For 8 sheets that contain nitrogen, the table gives the mean nearest-neighbour distance and ionisation energy that r2SCAN calculations in VASP yield.

| crystal | mean nearest-neighbour distance (Å) | ionisation energy (eV) |
|---|---|---|
| AlB3N4 | 1.49 | 5.8 |
| AlB2N3 | 1.51 | 5.7 |
| AlBN2 | 1.53 | 5.5 |
| Al2BN3 | 1.58 | 5.5 |
| B2AsN | 1.59 | 5.4 |
| Al3BN4 | 1.62 | 5.6 |
| B2SbN | 1.65 | 4.7 |
| ZrNCl | 2.34 | 6.9 |

The ionisation energy ranges from 4.7 eV for B2SbN to 6.9 eV for ZrNCl. Knowing the ionisation energy of a crystal in this table tells us little about its mean nearest-neighbour distance.